Crystals of the WC type that contain silver: Fermi velocity, lattice parameter a and density

The table lists the Fermi velocity, lattice parameter a and density of 6 crystals of the WC type that contain silver. All values were calculated with PBE in VASP.

```
crystal  mean Fermi velocity (×10⁵ m/s)  a (Å)  density (g/cm³)
TiAg                                2.6  2.853             7.48
NiAg                                2.9  2.733             9.61
AgPt                                8.3  2.810            15.29
LiAg                                9.9  2.956             5.71
InAg                               11.1  3.248             8.63
CdAg                               12.5  3.074             9.33
```

Of all crystals listed, InAg has the largest lattice parameter a (3.248 Å). NiAg has the smallest lattice parameter a (2.733 Å). The lattice parameter a generally increases with the Fermi velocity. This holds for most, though not necessarily all, of the crystals. Compare NiAg with TiAg. The Fermi velocity is 2.9 ×10⁵ m/s for NiAg and 2.6 ×10⁵ m/s for TiAg. The lattice parameter a, however, is 2.733 Å for NiAg and 2.853 Å for TiAg, so that of NiAg is smaller.